Below are substitution energy, distance to the site's neighbours, density of states near the Fermi level and change in volume per atom for 6 fluorine-doped crystals that contain nitrogen. All numbers come from PBE calculations run in Quantum ESPRESSO.

```json
[
  {"crystal": "Zr4C3N", "crystal structure": "R-3m", "defect": "F-doped, cell of 32 atoms", "substitution energy (eV)": -0.4, "mean distance to neighbours (Å)": 2.4760, "DOS within 0.4 eV of the Fermi level (states/eV per atom)": 0.238, "change in volume (%)": 1.023},
  {"crystal": "WMoN2", "crystal structure": "P3m1", "defect": "F-doped, cell of 32 atoms", "substitution energy (eV)": 1.2, "mean distance to neighbours (Å)": 2.3887, "DOS within 0.4 eV of the Fermi level (states/eV per atom)": 0.432, "change in volume (%)": 1.971},
  {"crystal": "Ta6CN2", "crystal structure": "P-31m", "defect": "F-doped, cell of 27 atoms", "substitution energy (eV)": 2.4, "mean distance to neighbours (Å)": 2.3060, "DOS within 0.4 eV of the Fermi level (states/eV per atom)": 0.404, "change in volume (%)": 1.522},
  {"crystal": "HfN", "crystal structure": "NiAs type", "defect": "F-doped, −3% biaxial strain in the (0001) plane, cell of 36 atoms", "substitution energy (eV)": 0.9, "mean distance to neighbours (Å)": 2.3476, "DOS within 0.4 eV of the Fermi level (states/eV per atom)": 0.312, "change in volume (%)": 0.906},
  {"crystal": "TaMoN", "crystal structure": "P4/nmm", "defect": "F-doped, cell of 24 atoms", "substitution energy (eV)": 1.5, "mean distance to neighbours (Å)": 2.4028, "DOS within 0.4 eV of the Fermi level (states/eV per atom)": 0.341, "change in volume (%)": 1.941},
  {"crystal": "Hf3TiC2N2", "crystal structure": "P4mm", "defect": "F-doped, cell of 32 atoms", "substitution energy (eV)": -1.0, "mean distance to neighbours (Å)": 2.4650, "DOS within 0.4 eV of the Fermi level (states/eV per atom)": 0.259, "change in volume (%)": 1.259}
]
```

Crystals with a higher density of states near the Fermi level mostly have a higher substitution energy as well, though not in every case. Not every pair fits. F-doped WMoN2 has 0.432 states/eV per atom for the density of states near the Fermi level and F-doped Ta6CN2 has 0.404 states/eV per atom, but the substitution energy of F-doped WMoN2 (1.2 eV) is lower than that of F-doped Ta6CN2 (2.4 eV). Between F-doped Hf3TiC2N2 (-1.0 eV) and F-doped Ta6CN2 (2.4 eV) lies the whole spread of substitution energy in this table.

For these neutral defects, energies are taken with atoms exchanged with the pure elements.